The table below gives band gaps for 15 crystals that contain carbon, calculated with r2SCAN+D3(BJ) using GPAW 26.7.0. The atomic positions and cell shapes were taken from a prior relaxation with PBE. The mean atomic mass is included for reference. It follows from the formula and involves no calculation of the crystal.

| crystal | band gap (eV) | mean atomic mass (u) |
|---|---|---|
| Li3SiC2 (Imm2) | 1.287 | 12.15 |
| NaLiC2 (Imm2) | 3.780 | 13.49 |
| CO2 (R32) | 6.490 | 14.67 |
| SiPbC2 (P3m1) | 0.426 | 64.83 |
| ZnSnSeC (I2_12_12_1) | 0.234 | 68.77 |
| Si7SnC8 (P3m1) | 1.191 | 25.71 |
| Li2Be2TeC (P4mm) | 0.000 | 28.59 |
| Li2CO3 (C2/c) | 5.747 | 12.31 |
| Al2CS (R-3m) | 0.317 | 24.51 |
| Al2CS (R3m) | 1.264 | 24.51 |
| Li3SnC2 (Imm2) | 0.399 | 27.26 |
| Si5GeC6 (P3m1) | 2.145 | 23.76 |
| SiC (wurtzite) | 2.699 | 20.05 |
| SiPbC2 (P6_3mc) | 0.896 | 64.83 |
| Al3B5C (Amm2) | 0.000 | 16.33 |

The band gap and the mean atomic mass mostly move in opposite directions: a larger band gap usually comes with a lower mean atomic mass. SiPbC2 (P6_3mc) and Al3B5C are an example where the tendency fails: the band gap of SiPbC2 (P6_3mc) is larger (0.896 eV against 0.000 eV), and still its mean atomic mass, 64.83 u, is higher than the 16.33 u found for Al3B5C.